The table below lists the mean nearest-neighbour distance, formation energy, density and minimum direct gap of 12 crystals of space group P4mm, calculated with r2SCAN in VASP.

| crystal | mean nearest-neighbour distance (Å) | formation energy (eV/atom) | density (g/cm³) | minimum direct gap (eV) |
|---|---|---|---|---|
| GeSnTeSe | 2.788 | -0.208 | 5.878 | 0.441 |
| BaZn2AsP | 2.609 | -0.705 | 4.800 | 0.344 |
| K2Mg2SbP | 2.994 | -0.744 | 2.727 | 1.682 |
| YScGa2N4 | 2.030 | -1.067 | 5.906 | 0.926 |
| Sc2GaInN4 | 2.166 | -1.088 | 6.037 | 0.938 |
| Y2ScInN4 | 2.287 | -1.507 | 6.068 | 0.852 |
| MgSnO3 | 2.002 | -1.951 | 4.644 | 2.004 |
| Ti2SiPbO6 | 1.909 | -2.486 | 5.236 | 1.135 |
| BaNbNO2 | 2.105 | -2.577 | 6.271 | 2.050 |
| CsNbO3 | 2.113 | -2.729 | 5.032 | 2.992 |
| Ca2TiSnO6 | 2.051 | -2.894 | 4.563 | 2.986 |
| MgZrO3 | 2.010 | -3.074 | 3.842 | 3.237 |

Where the formation energy is higher, the minimum direct gap is usually smaller. One pair that goes against it is K2Mg2SbP (formation energy -0.744 eV/atom, minimum direct gap 1.682 eV) and Y2ScInN4 (formation energy -1.507 eV/atom, minimum direct gap 0.852 eV). K2Mg2SbP has the higher formation energy, yet its minimum direct gap is larger. The highest formation energy in the table belongs to GeSnTeSe (-0.208 eV/atom), the lowest to MgZrO3 (-3.074 eV/atom). Mean formation energy: -2.619 eV/atom for the 6 crystals that contain oxygen, -0.886 eV/atom for all others.

Whether all of these crystals can be made is beyond what such calculations show, and some are only known on paper.